The densities of states near the Fermi level given here for 10 crystals of two elements come from MGGAC calculations in VASP 6.6.1. Before these calculations, each structure was relaxed with r2SCAN. The formula, not the calculation, gives the mean atomic mass.

```
crystal    structure  DOS within 0.2 eV of the Fermi level (states/eV per atom)  mean atomic mass (u)
WN                Cm                                                      0.111                 98.92
BaGe2      CdI2 type                                                      0.082                 94.20
Ga3Cu2         P-3m1                                                      0.352                 67.25
Nb3Pt4        I4/mmm                                                      0.592                151.29
ZrO            P-62m                                                      0.020                 53.61
V3Pt4         I4/mmm                                                      0.872                133.31
Ge3Pb          P-4m2                                                      0.018                106.27
Pd3Se2           R32                                                      0.380                 95.44
VS              Pnma                                                      0.839                 41.50
InBi     zinc blende                                                      0.014                161.90
```

The highest density of states near the Fermi level belongs to V3Pt4 (0.872 states/eV per atom), the lowest density of states near the Fermi level to InBi (0.014 states/eV per atom). No clear link between mean atomic mass and density of states near the Fermi level appears here.